Calculated mean nearest-neighbour distance and surface energy of films with (001) faces

Listed below are 7 films with (001) faces with their mean nearest-neighbour distance and surface energy, calculated in SevenNet at the SevenNet-l3i5 level.

| crystal | crystal structure | film | mean nearest-neighbour distance (Å) | surface energy (J/m²) |
|---|---|---|---|---|
| ZrO2(001) | Pnma | 14.5 Å | 2.019 | 0.70 |
| LuS(001) | rock salt | 15.9 Å | 2.643 | 0.52 |
| Al(001) | fcc | 4.0 Å | 2.763 | 0.91 |
| TlBr(001) | rock salt | 13.5 Å | 3.210 | 0.06 |
| NiCu2(001) | I4/mmm | 5.3 Å | 2.484 | 1.46 |
| K3BrCl2(001) | Immm | 13.8 Å | 3.165 | 0.26 |
| PdSi(001) | Pnma | 6.2 Å | 2.442 | 1.18 |

- Crystals with a larger mean nearest-neighbour distance tend to have a lower surface energy.
- Compared with ZrO2(001), NiCu2(001) has a larger mean nearest-neighbour distance (2.484 Å against 2.019 Å) but a surface energy that is higher (1.46 J/m² against 0.70 J/m²). This pair runs against the tendency.
- The surface energy ranges from 0.06 J/m² for TlBr(001) to 1.46 J/m² for NiCu2(001).